**Crystals of three elements: maximum atomic orbital moment and net spin moment per atom**

Listed here are 8 crystals of three elements together with their maximum atomic orbital moment and net spin moment per atom. The calculations used PBEsol+SOC as implemented in VASP 6.6.1. The crystal structures were relaxed beforehand with PBEsol. The column of mean atomic mass is taken from the formulas alone.

| crystal | max. orbital moment of an atom (μB) | mean atomic mass (u) | net moment per atom (μB) |
|---|---|---|---|
| MgVSe2 (C2/m) | 0.024 | 58.3 | 0.000 |
| MnNi6Sn (P4/mmm) | 0.018 | 65.7 | 0.568 |
| GdScO3 (Pnma) | 0.017 | 50.0 | 1.391 |
| Fe3Ge2Pb (P6/mmm) | 0.042 | 86.7 | 0.581 |
| FeCN2 (Cmcm) | 0.066 | 24.0 | 0.000 |
| CrBiO3 (R3c) | 0.044 | 61.8 | 0.000 |
| GdGaO3 (C2/m) | 0.016 | 55.0 | 1.391 |
| GdNbO4 (I4_1/a) | 0.015 | 52.4 | 1.159 |

On the whole, maximum atomic orbital moment runs against net spin moment per atom: where the net spin moment per atom is larger, the maximum atomic orbital moment tends to be smaller. The trend does not hold for GdScO3 and GdNbO4. Although the net spin moment per atom of GdScO3 is larger (1.391 μB versus 1.159 μB), its maximum atomic orbital moment is larger (0.017 μB versus 0.015 μB). Split by whether they contain gadolinium, the crystals differ in mean net spin moment per atom: 1.314 μB for those 3, 0.230 μB for the others.